Table of density, band gap and formation energy for crystals of space group R3m

Below are density, band gap and formation energy of 8 crystals of space group R3m. All values were calculated with RPBE in VASP. Densities from RPBE are usually slightly too low, because its volumes are slightly larger than measured.

```
crystal    density (g/cm³)  band gap (eV)  formation energy (eV/atom)
Al2O3                3.570           3.96                      -2.736
SiC                  3.132           1.97                      -0.273
ScAl2InN4            5.292           1.59                      -0.709
YScAl2N4             4.607           0.44                      -1.160
VWCS                 9.156           0.00                      -0.281
TiMoC                6.629           0.00                      -0.439
TiMoN                6.988           0.00                      -0.650
WSiC2                8.211           0.00                       0.265
```

The highest density belongs to VWCS (9.156 g/cm³), the lowest density to SiC (3.132 g/cm³). A higher density generally goes with a smaller band gap here, though not in every case. Al2O3 and SiC go against this: Al2O3 has the higher density (3.570 g/cm³ against 3.132 g/cm³) but the larger band gap (3.96 eV against 1.97 eV).